Mean nearest-neighbour distance and band gap for a set of crystals of four elements

Calculated values of the mean nearest-neighbour distance and band gap follow for 15 crystals of four elements. The method is r2SCAN, and the program is VASP. The column of mean atomic mass is derived from the formula and is not a result of the calculations. It should be kept in mind that these calculations do not decide whether all of the crystals can be made, and that some exist only on paper.

| crystal | structure | mean nearest-neighbour distance (Å) | band gap (eV) | mean atomic mass (u) |
|---|---|---|---|---|
| Pb4TeSeS2 | Pmmm | 3.06 | 0.43 | 137.4 |
| Cs2SnI4Cl2 | I4/mmm | 3.00 | 0.89 | 107.0 |
| GaIn3Sb3As | Pmm2 | 2.72 | 0.00 | 106.8 |
| Zr2AlRh4Bi | R-3m | 2.64 | 0.00 | 103.8 |
| Al6NiPt3Ru2 | Cm | 2.57 | 0.00 | 84.0 |
| Ti2Ta3Nb3C4 | P3m1 | 2.18 | 0.00 | 80.4 |
| AlIn3As2P2 | C2 | 2.47 | 1.16 | 72.9 |
| Zr3HfC3N | R3m | 2.31 | 0.00 | 62.8 |
| Ta2Nb5VN8 | P3m1 | 1.96 | 0.00 | 61.8 |
| AlGa4As3N2 | R3m | 2.17 | 0.00 | 55.9 |
| Sr2NbWO6 | P4/m | 2.16 | 0.00 | 54.8 |
| Si3Ge3SnC | Pm | 2.21 | 0.00 | 54.1 |
| TaNb2V3N6 | Amm2 | 2.11 | 0.00 | 50.3 |
| Sc2CuAgO4 | P2/m | 1.98 | 2.37 | 40.7 |
| MgZnFe2F10 | C2 | 1.92 | 2.04 | 28.0 |

The largest mean nearest-neighbour distance belongs to Pb4TeSeS2 (3.06 Å), the smallest mean nearest-neighbour distance to MgZnFe2F10 (1.92 Å). In most cases, a crystal whose mean atomic mass is higher also has a larger mean nearest-neighbour distance. An exception: Ta2Nb5VN8, with a higher mean atomic mass than Si3Ge3SnC (61.8 u against 54.1 u), has a mean nearest-neighbour distance of 1.96 Å, which is smaller than the 2.21 Å of Si3Ge3SnC.